Rubidium-doped crystals: distance to the site's neighbours and change in volume per atom

The following table gives distance to the site's neighbours and change in volume per atom for 7 rubidium-doped crystals. Each value is a calculated one. The method is PBE, and the program is GPAW.

| crystal | crystal structure | defect | mean distance to neighbours (Å) | change in volume (%) |
|---|---|---|---|---|
| Ca2ZnGe3H2 | Pm | Rb-doped, cell of 32 atoms | 2.66 | 3.904 |
| Ba3SrS4 | Pm-3m | Rb-doped, cell of 32 atoms | 3.41 | 1.398 |
| BaCaSi4 | P2/m | Rb-doped, cell of 24 atoms | 3.28 | 0.885 |
| K | bcc | Rb-doped, cell of 32 atoms | 4.61 | 0.761 |
| CsKGaAgF6 | F-43m | Rb-doped, cell of 40 atoms | 3.09 | -0.792 |
| CsPb2Br5 | I4/mcm | Rb-doped, cell of 32 atoms | 3.81 | -1.226 |
| CsHF2 | I4/mcm | Rb-doped, cell of 32 atoms | 3.04 | -1.892 |

Rb-doped K has the largest distance to the site's neighbours in the table, 4.61 Å. Rb-doped Ca2ZnGe3H2 has the smallest, 2.66 Å. Knowing the change in volume per atom of a crystal here says little about its distance to the site's neighbours.